LDA calculations in SIESTA 5.4.2 give the gap between filled and empty levels and substitution energy shown below for 9 point defects in crystals that contain magnesium.

| crystal | crystal structure | defect | gap between filled and empty levels (eV) | substitution energy (eV) |
|---|---|---|---|---|
| Mg2Si | antifluorite | P-doped, cell of 24 atoms | 0.000 | −0.94 |
| Mg4TeSe3 | P-43m | As-doped, cell of 32 atoms | 0.000 | 2.89 |
| MgZnSi2O6 | R3 | Sb-doped, cell of 40 atoms | 0.000 | 7.21 |
| CaMg3O8 | R-3 | Na-doped, cell of 48 atoms | 0.000 | 3.68 |
| CaMg2Bi2 | P-3m1 | Sb-doped, cell of 30 atoms | 0.690 | −0.38 |
| Mg4GeSnO8 | P3m1 | Zn-doped, cell of 28 atoms | 2.291 | 3.03 |
| Mg3SeS2 | P3m1 | Te-doped, cell of 24 atoms | 2.440 | 1.64 |
| MgO2 | Pa-3 | Pb-doped, cell of 48 atoms | 2.456 | 5.21 |
| MgSiO3 | R-3 | Sn-doped, cell of 70 atoms | 3.442 | 6.60 |

In this set, the substitution energy does not follow the gap between filled and empty levels in any clear way. Although Te-doped Mg3SeS2 and Pb-doped MgO2 nearly match in gap between filled and empty levels (2.440 eV against 2.456 eV), their substitution energies are clearly apart, 1.64 eV against 5.21 eV.

The energies given are for neutral defects and for exchange of atoms with the pure elements.